Calculated volume per atom and density for crystals of space group Cmmm that contain boron

This table holds the volume per atom and density of 8 crystals of space group Cmmm that contain boron. The numbers come from PBE calculations run in the unnamed code. No calculation is needed for the mean atomic mass. The formula gives it.

| crystal | volume per atom (Å³) | density (g/cm³) | mean atomic mass (u) |
|---|---|---|---|
| AlB2H2 | 7.5 | 2.2 | 10.12 |
| BeB2N | 7.5 | 2.5 | 11.16 |
| BN | 11.0 | 1.9 | 12.41 |
| SiB2 | 12.0 | 2.3 | 16.57 |
| BP | 13.6 | 2.6 | 20.89 |
| Al3B2P | 20.4 | 1.8 | 22.26 |
| Sr2B3 | 27.0 | 2.6 | 41.53 |
| ScBSbP3 | 23.5 | 3.2 | 45.07 |

As a rule, a higher mean atomic mass comes with a larger volume per atom. There may be exceptions. Take ScBSbP3 and Sr2B3. The mean atomic mass of ScBSbP3 is higher (45.07 u vs. 41.53 u), but its volume per atom is smaller (23.5 Å³ vs. 27.0 Å³). This goes against the trend.